The table lists the mean nearest-neighbour distance, minimum optical phonon frequency and Young's modulus of 16 crystals that contain tungsten, calculated with LDA in GPAW.

```
crystal,structure,mean nearest-neighbour distance (Å),min. optical phonon at Γ (cm⁻¹),Young's modulus (GPa)
WMoS4,P-6m2,2.3810,32.63,113.89
WS2,P6_3/mmc,2.3849,28.52,116.79
WMoSe4,P-6m2,2.5043,27.29,101.27
WSe2,P6_3/mmc,2.5079,25.20,102.96
WAs,I4_1md,2.5278,104.07,237.70
WSiGe,I4mm,2.6095,187.39,410.52
TiTaRuW,F-43m,2.6849,161.98,240.63
WMoTe4,P-6m2,2.6879,27.76,90.65
TaRuWMo,F-43m,2.6962,122.79,322.80
TaRuW2,F-43m,2.7044,131.67,334.90
PtW,Pmma,2.7151,91.42,435.24
TaNbRuW,F-43m,2.7184,148.78,321.95
TaW2Mo,F-43m,2.7278,173.58,345.36
NbW3,P4/mmm,2.7317,149.91,348.09
Nb2WMo,P2/m,2.7424,153.15,239.22
TaNbW2,F-43m,2.7532,165.61,243.87
```

PtW has the highest Young's modulus, 435.24 GPa, while WMoTe4 has the lowest, 90.65 GPa. The Young's modulus and the minimum optical phonon frequency tend to rise together: a higher Young's modulus usually goes with a higher minimum optical phonon frequency. PtW and TiTaRuW go against this tendency. The Young's modulus of PtW is higher (435.24 GPa against 240.63 GPa), yet its minimum optical phonon frequency is lower: 91.42 cm⁻¹ against 161.98 cm⁻¹.